**Worked example with films with (100) faces: minimum direct gap, ionisation energy and electron affinity**

In this example, VASP and r2SCAN+D3(BJ) were used to calculate the minimum direct gap, ionisation energy and electron affinity for 13 films with (100) faces, and the results are collected in the table below. Before these calculations, the crystal structures had been relaxed with PBE.

```
crystal,crystal structure,film,minimum direct gap (eV),ionisation energy (eV),electron affinity (eV)
SiO2(100),rutile,10.6 Å,5.35,9.1,3.73
MgH2(100),rutile,13.5 Å,4.24,6.4,2.47
SnSiO4(100),I-4,8.0 Å,3.65,8.8,5.23
ZnCd2S3(100),I-4m2,8.1 Å,2.18,6.2,4.05
CdHg4Se5(100),I-4m2,4.4 Å,1.45,5.7,4.24
In2AsP(100),Pmn2_1,8.6 Å,1.31,5.3,4.00
In3SbP2(100),I-4m2,4.4 Å,1.29,4.9,3.64
BaCdSbF(100),P4/nmm,9.3 Å,1.08,3.3,2.25
Al2GaAs2N(100),Imm2,5.7 Å,1.04,5.4,4.50
Al3AsP2(100),I-4m2,5.9 Å,0.80,5.7,5.10
In2SeS2(100),C2,19.8 Å,0.75,6.2,5.47
AgInTe2(100),P-42_1m,11.0 Å,0.60,5.3,4.74
CuSbS2(100),Pnma,9.2 Å,0.45,4.6,4.21
```

Looking down the column, SiO2(100) has the largest minimum direct gap in the table (5.35 eV), while CuSbS2(100) has the smallest (0.45 eV). Next, compare minimum direct gap and ionisation energy. In this table, a larger minimum direct gap usually goes along with a higher ionisation energy. Looking closely, In2AsP(100) and In2SeS2(100) do not fit the pattern. The minimum direct gap is 1.31 eV for In2AsP(100) and 0.75 eV for In2SeS2(100), while the ionisation energy is 5.3 eV for In2AsP(100) and 6.2 eV for In2SeS2(100), so the ionisation energy of In2AsP(100) is lower.